# Results for crystals of the NiAs type: lattice parameter c and Poisson's ratio

This section reports lattice parameter c and Poisson's ratio of 8 crystals of the NiAs type, computed with PBEsol in Quantum ESPRESSO.

| crystal | c (Å) | Poisson's ratio |
|---|---|---|
| AlRh | 7.84 | 0.324 |
| LiBr | 6.34 | 0.252 |
| VP | 6.25 | 0.245 |
| ZnSe | 6.07 | 0.433 |
| InN | 5.63 | 0.388 |
| NiSb | 5.07 | 0.310 |
| TiN | 5.06 | 0.275 |
| GaN | 5.04 | 0.384 |

In this table the Poisson's ratio is highest for ZnSe and lowest for VP, with values of 0.433 and 0.245. No clear relation between the lattice parameter c and the Poisson's ratio is apparent in this table. The lattice parameter c of TiN (5.06 Å) is close to that of GaN (5.04 Å), while their Poisson's ratios differ markedly: 0.275 against 0.384.